# Table of mean nearest-neighbour distance, elastic constant C33, shear modulus and Debye temperature for crystals that contain iron

The table lists the mean nearest-neighbour distance, elastic constant C33, shear modulus and Debye temperature of 7 crystals that contain iron, calculated with MACE-MPA-0 in MACE 0.3.16.

```
crystal,structure,mean nearest-neighbour distance (Å),C33 (GPa),shear modulus (GPa),elastic Debye temperature (K)
FeNi3Pt4,P-4m2,2.611,316,82,322.3
Fe2Co2Pd,R3m,2.539,293,57,364.5
FeNi2Pt,P4mm,2.546,274,92,394.8
Fe4Ni4Ir,I4/mmm,2.531,241,76,399.9
Fe5CoNiPt,P4/mmm,2.534,225,59,353.6
In2Fe3Mo3,R-3m,2.631,211,24,219.4
Fe5Cu3,I4/mmm,2.524,209,57,387.4
```

As a rule, a larger mean nearest-neighbour distance goes with a lower Debye temperature, though not in every case. Compare FeNi2Pt (mean nearest-neighbour distance 2.546 Å, Debye temperature 394.8 K) with Fe5CoNiPt (mean nearest-neighbour distance 2.534 Å, Debye temperature 353.6 K). The mean nearest-neighbour distance is larger for FeNi2Pt, but the Debye temperature is higher, contrary to the tendency. The mean nearest-neighbour distance is largest for In2Fe3Mo3 (2.631 Å) and smallest for Fe5Cu3 (2.524 Å).